**Computed elastic constant C13, volume per atom and elastic constant C44 for crystals of three elements**

For 8 crystals of three elements we calculated the elastic constant C13, volume per atom and elastic constant C44 with PET-OMAD-S, using UPET 0.3.1. The results are collected in the table below.

```
crystal   structure  C13 (GPa)  volume per atom (Å³)  C44 (GPa)
Ta5VC6        P-3m1     222.52                10.585        213
MoSiC2       P6_3mc     142.80                11.442         49
TaNb2C3      I4/mmm     141.17                11.001        112
InBO3          R-3c     105.59                10.505         67
In6PN5         P3m1      75.49                16.903         37
SiSnP2        I-42d      37.29                21.106         18
CdPb2Te3      P-3m1      35.26                31.135         24
KBrF4        I4/mcm      12.56                17.777         10
```

CdPb2Te3 shows the largest volume per atom (31.135 Å³) and InBO3 the smallest (10.505 Å³). Crystals with a larger volume per atom generally have a lower elastic constant C44. This tendency is not without exceptions. CdPb2Te3 has a larger volume per atom than KBrF4 (31.135 Å³ against 17.777 Å³), yet its elastic constant C44 is higher (24 GPa against 10 GPa). The 3 crystals that contain carbon have a mean volume per atom of 11.009 Å³, compared with 19.485 Å³ for the remainder. With volumes per atom of 10.585 Å³ and 10.505 Å³, Ta5VC6 and InBO3 are nearly matched, but the elastic constant C44 of Ta5VC6 is 213 GPa and that of InBO3 is 67 GPa.